**Computed gap between filled and empty levels and maximum atomic spin moment across point defects in crystals that contain fluorine**

This table contains 11 point defects in crystals that contain fluorine and their gap between filled and empty levels and maximum atomic spin moment, each calculated with HSE06@PBE in GPAW. Prior to these calculations, the structures were relaxed with PBE.

```
crystal   crystal structure                                                                   defect  gap between filled and empty levels (eV)  max. spin moment of an atom (μB)
CsHgF3               P4/mmm  H interstitial, +2% biaxial strain in the (001) plane, cell of 31 atoms                                     2.359                             0.249
KNaBr2F8               I422                                             Br vacancy, cell of 23 atoms                                     2.546                             0.364
MgHgF4                 Cmmm       S-doped, −0.8% biaxial strain in the (100) plane, cell of 24 atoms                                     1.808                             0.434
NaYF4                  R-3m                                                                  6.25% O                                     3.391                             0.467
NaSb3F10               P6_3                                               Pb-doped, cell of 28 atoms                                     1.585                             0.257
SnF2               P4_12_12                                               Ga-doped, cell of 24 atoms                                     1.737                             0.342
KAuF4                I4/mcm                                                O-doped, cell of 24 atoms                                     2.888                             0.470
MgF2               P4_2/mnm     F vacancy, −1.6% biaxial strain in the (001) plane, cell of 23 atoms                                     1.429                             0.040
PbClF                P4/nmm                                              F vacancy, cell of 23 atoms                                     0.683                             0.070
CsCdF3                 R-3m                            25% Au, +3% biaxial strain in the (111) plane                                     2.379                             0.601
AlF3                   Cmcm                                               Sn-doped, cell of 24 atoms                                     1.278                             0.361
```

CsCdF3 with 25% Au shows the largest maximum atomic spin moment, 0.601 μB, while the F vacancy in MgF2 shows the smallest maximum atomic spin moment, 0.040 μB. The maximum atomic spin moment and the gap between filled and empty levels generally rise together across the table.

Sn-doped AlF3 and the H interstitial in CsHgF3 run against this tendency: Sn-doped AlF3 has the larger maximum atomic spin moment (0.361 μB against 0.249 μB), yet its gap between filled and empty levels is smaller (1.278 eV against 2.359 eV). The Br vacancy in KNaBr2F8 and Sn-doped AlF3 match closely in maximum atomic spin moment (0.364 μB, 0.361 μB) but not in gap between filled and empty levels (2.546 eV, 1.278 eV).